### Outward shift of the neighbours, maximum shift of a host atom and defect formation energy across tin vacancies

The table below covers 7 tin vacancies. The outward shift of the neighbours, maximum shift of a host atom and defect formation energy in it were calculated with PBE, using SIESTA 5.4.2.

| crystal | crystal structure | defect | mean outward shift of neighbours (Å) | max. shift of a host atom (Å) | defect formation energy (eV) |
|---|---|---|---|---|---|
| Sn2SeS3 | Ima2 | Sn vacancy (next to 4 S and 2 Se), cell of 23 atoms | 0.271 | 1.05 | 3.5 |
| Zn2SnO4 | spinel | Sn vacancy, cell of 27 atoms | 0.206 | 0.21 | 8.2 |
| TiSn3O8 | Cmmm | Sn vacancy (site 2 of 2), cell of 23 atoms | 0.145 | 0.20 | 9.7 |
| SnSiO4 | Cmmm | Sn vacancy, cell of 23 atoms | 0.099 | 0.35 | 7.9 |
| Si6SnC | R3m | Sn vacancy, cell of 31 atoms | -0.239 | 0.45 | 1.5 |
| Si3Ge5Sn2 | I-4m2 | Sn vacancy, cell of 29 atoms | -0.393 | 0.44 | 2.0 |
| Si2Sn3 | R-3m | Sn vacancy (site 3 of 3), cell of 29 atoms | -0.525 | 0.60 | 1.2 |

For maximum shift of a host atom, the two ends are the Sn vacancy in Sn2SeS3 at 1.05 Å and the Sn vacancy in TiSn3O8 at 0.20 Å. Now compare maximum shift of a host atom with defect formation energy: crystals with a larger maximum shift of a host atom mostly have a lower defect formation energy. Not every crystal fits, though. The Sn vacancy in Sn2SeS3 has a maximum shift of a host atom of 1.05 Å against 0.45 Å for the Sn vacancy in Si6SnC, but its defect formation energy, at 3.5 eV, is higher than the 1.5 eV of the Sn vacancy in Si6SnC. Take the 3 crystals that contain oxygen. Their mean maximum shift of a host atom is 0.25 Å. For the remaining crystals it's 0.64 Å. So the defects are taken as neutral, and each energy refers to atoms being exchanged with the pure elements.